## Calculated ionisation energy, band gap and mean nearest-neighbour distance of films with (10-10) faces that contain phosphorus

We calculated the ionisation energy, band gap and mean nearest-neighbour distance of 10 films with (10-10) faces that contain phosphorus with r2SCAN, using the unnamed code, and the results are listed below.

| crystal | crystal structure | film | ionisation energy (eV) | band gap (eV) | mean nearest-neighbour distance (Å) |
|---|---|---|---|---|---|
| In6SbAs3P2(10-10) | P31m | 19.3 Å | 5.090 | 0.9 | 2.596 |
| GaP(10-10) | wurtzite | 10.0 Å | 5.459 | 1.7 | 2.312 |
| BaNaP(10-10) | P-62m | 20.4 Å | 2.335 | 0.9 | 3.073 |
| In6PN5(10-10) | P31m | 5.5 Å | 5.186 | 0.9 | 2.121 |
| Al3In3SbAs3P2(10-10) | P31m | 6.2 Å | 5.506 | 1.2 | 2.439 |
| In6SbAs2P3(10-10) | P31m | 13.0 Å | 5.154 | 1.2 | 2.575 |
| AlP(10-10) | wurtzite | 6.7 Å | 5.991 | 2.2 | 2.297 |
| Ga2InP3(10-10) | P6_3mc | 6.8 Å | 5.323 | 1.5 | 2.354 |
| Al3In3Sb2AsP3(10-10) | P31m | 12.6 Å | 4.872 | 1.0 | 2.485 |
| InP(10-10) | wurtzite | 10.7 Å | 5.363 | 1.4 | 2.513 |

Crystals with a higher ionisation energy tend to have a smaller mean nearest-neighbour distance, though not in every case. The tendency does not hold for Al3In3SbAs3P2(10-10) and In6PN5(10-10). The ionisation energy of Al3In3SbAs3P2(10-10) is 5.506 eV and that of In6PN5(10-10) is 5.186 eV, but the mean nearest-neighbour distance of Al3In3SbAs3P2(10-10) (2.439 Å) is larger than that of In6PN5(10-10) (2.121 Å).